**Crystals that contain zirconium: density and minimum direct gap**

The table lists density and minimum direct gap for 9 crystals that contain zirconium, calculated with vdW-DF-cx in SIESTA 5.4.2.

| crystal | structure | density (g/cm³) | minimum direct gap (eV) |
|---|---|---|---|
| ZrZnCu2Se4 | I-42m | 5.32 | 0.81 |
| ZrHfSe3S3 | Pm | 5.80 | 0.33 |
| PbZrO3 | cubic perovskite | 8.01 | 2.40 |
| ZrSiC2 | P6_3mc | 4.44 | 0.86 |
| ZrHfSe4 | C2/m | 6.53 | 0.25 |
| ZrSeS | P6_3mc | 4.70 | 1.14 |
| ZrHfO4 | P2_1/m | 8.30 | 4.21 |
| Ba3ZrSn2O9 | Cmmm | 6.71 | 2.00 |
| ZrHfO4 | I4_1/a | 8.30 | 4.20 |

A larger minimum direct gap generally goes with a higher density here, though not in every case. An exception: ZrSiC2 has a larger minimum direct gap than ZrHfSe4 (0.86 eV against 0.25 eV), yet its density is lower (4.44 g/cm³ against 6.53 g/cm³).